Computed surface energy and mean nearest-neighbour distance for films with (11-20) faces

The table below gives surface energy and mean nearest-neighbour distance for 9 films with (11-20) faces. All values were obtained from SevenNet-l3i5 calculations carried out in SevenNet 0.13.0.

<table>
<tr><th>crystal</th><th>crystal structure</th><th>film</th><th>surface energy (J/m²)</th><th>mean nearest-neighbour distance (Å)</th></tr>
<tr><td>PdTeSe(11-20)</td><td>P3m1</td><td>5.9 Å</td><td>0.362</td><td>2.538</td></tr>
<tr><td>GaIn4As5(11-20)</td><td>R3m</td><td>8.5 Å</td><td>0.414</td><td>2.609</td></tr>
<tr><td>CaClF(11-20)</td><td>P6_3/mmc</td><td>9.8 Å</td><td>0.532</td><td>2.446</td></tr>
<tr><td>GaP(11-20)</td><td>wurtzite</td><td>5.8 Å</td><td>0.670</td><td>2.344</td></tr>
<tr><td>CoNiSi4(11-20)</td><td>R-3m</td><td>5.7 Å</td><td>1.485</td><td>2.309</td></tr>
<tr><td>WN(11-20)</td><td>WC type</td><td>11.5 Å</td><td>1.641</td><td>2.146</td></tr>
<tr><td>MnFeNi(11-20)</td><td>P3m1</td><td>4.9 Å</td><td>2.233</td><td>2.276</td></tr>
<tr><td>Nb3CN2(11-20)</td><td>P-6m2</td><td>7.5 Å</td><td>2.576</td><td>2.149</td></tr>
<tr><td>HfNbCN(11-20)</td><td>P3m1</td><td>4.6 Å</td><td>2.606</td><td>2.111</td></tr>
</table>

As a rule, though not without exceptions, the crystals with the higher surface energies show the smaller mean nearest-neighbour distances. GaIn4As5(11-20) runs against this trend. Its surface energy is higher than that of PdTeSe(11-20) (0.414 J/m² against 0.362 J/m²), yet its mean nearest-neighbour distance is larger (2.609 Å against 2.538 Å). Averaged over the 3 crystals that contain nitrogen, the surface energy is 2.274 J/m². For the remaining crystals, the average is 0.949 J/m². The highest surface energy in the table belongs to HfNbCN(11-20) (2.606 J/m²), and the lowest to PdTeSe(11-20) (0.362 J/m²).